Calculated substitution energy and maximum atomic spin moment of iron-doped crystals

The table below lists 12 iron-doped crystals with their substitution energy and maximum atomic spin moment, all calculated with PBE in VASP.

| crystal | crystal structure | defect | substitution energy (eV) | max. spin moment of an atom (μB) |
|---|---|---|---|---|
| MnSe | R-3m | Fe-doped, cell of 28 atoms | 1.0 | 4.158 |
| CrTe | rock salt | Fe-doped, cell of 32 atoms | 0.7 | 3.691 |
| MgO | rock salt | Fe-doped, cell of 54 atoms | 4.2 | 3.516 |
| CuAu2 | P-3m1 | Fe-doped, cell of 27 atoms | 0.7 | 3.062 |
| Ba2SrTi3O9 | Amm2 | Fe-doped, cell of 30 atoms | 6.3 | 3.061 |
| Ni3Pt2 | C2/m | Fe-doped, cell of 30 atoms | -0.4 | 3.017 |
| NiCu | WC type | Fe-doped, cell of 36 atoms | 0.1 | 2.856 |
| Cu | fcc | Fe-doped, cell of 27 atoms | 0.8 | 2.700 |
| CeIr2 | cubic Laves | Fe-doped, cell of 24 atoms | 0.8 | 2.328 |
| SiGe | P-6m2 | Fe-doped, cell of 36 atoms | 2.0 | 2.002 |
| AlCu | R-3m | Fe-doped, cell of 32 atoms | 0.2 | 1.997 |
| Ti3Ir | Pm-3n | Fe-doped, cell of 32 atoms | 2.2 | 0.285 |

Looking at the substitution energy, Fe-doped Ba2SrTi3O9 comes out on top with 6.3 eV, and Fe-doped Ni3Pt2 comes last with -0.4 eV. For this set of crystals, knowing the substitution energy tells us little about the maximum atomic spin moment. The energies below are for neutral defects, with the pure elements as the reference for atoms added or removed.